The outward shift of the neighbours, defect formation energy and maximum shift of a host atom of 15 arsenic vacancies are listed below. They were computed with VASP, using PBEsol.

```
crystal      crystal structure                                                                 defect  mean outward shift of neighbours (Å)  defect formation energy (eV)  max. shift of a host atom (Å)
NaAs3H2O9                  P-1                             As vacancy (site 1 of 3), cell of 29 atoms                                 −0.43                         8.055                          1.599
In4Sb2AsP                  R3m                                           As vacancy, cell of 31 atoms                                 −0.35                         1.902                          1.180
Al5InSb3As3               P3m1                            As vacancy (next to 4 Al), cell of 35 atoms                                 −0.36                         3.399                          0.991
AlGa2InAsP3                 Pm                                           As vacancy, cell of 31 atoms                                 −0.27                         2.567                          0.885
GaAlAs2                     Cm                             As vacancy (site 6 of 8), cell of 31 atoms                                 −0.19                         3.345                          0.601
GaInAs2                    R3m                   As vacancy (next to 1 Ga and 3 In), cell of 27 atoms                                 −0.25                         1.833                          0.519
Al5GaAs6                  Pmm2                             As vacancy (site 2 of 4), cell of 23 atoms                                 −0.25                         3.613                          0.516
Al2GaAs3                  P3m1                            As vacancy (next to 4 Al), cell of 23 atoms                                 −0.23                         3.682                          0.489
Al5Sb3As2                I-4m2                                           As vacancy, cell of 29 atoms                                 −0.35                         3.639                          0.458
GaIn5As5P                 P3m1                             As vacancy (site 5 of 5), cell of 35 atoms                                 −0.36                         2.342                          0.456
AlAs                      Imm2  As vacancy, −1.6% biaxial strain in the (110) plane, cell of 31 atoms                                 −0.33                         2.890                          0.433
B3AsP2                    P3m1                                           As vacancy, cell of 23 atoms                                  0.13                         4.917                          0.134
Ca2AuAs                   Immm    As vacancy, −3% biaxial strain in the (110) plane, cell of 31 atoms                                 −0.04                         2.462                          0.133
TaNb5As6                 P-6m2                             As vacancy (site 3 of 3), cell of 35 atoms                                 −0.04                         4.140                          0.051
TiCoAs            half-Heusler                                           As vacancy, cell of 23 atoms                                  0.05                         5.696                          0.046
```

At the top of the range in maximum shift of a host atom stands the As vacancy in NaAs3H2O9, with 1.599 Å. At the bottom stands the As vacancy in TiCoAs, with 0.046 Å. In most cases, a larger outward shift of the neighbours goes with a smaller maximum shift of a host atom. The tendency fails for the As vacancy in GaAlAs2 and the As vacancy in GaIn5As5P. Of the two, the As vacancy in GaAlAs2 has the larger outward shift of the neighbours, with −0.19 Å against −0.36 Å. But the maximum shift of a host atom of the As vacancy in GaAlAs2 is larger: 0.601 Å against 0.456 Å. The maximum shift of a host atom averages 0.876 Å over the 3 crystals that contain antimony. Over the rest it averages 0.488 Å. The defects are neutral. Their energies are for atoms exchanged with the pure elements.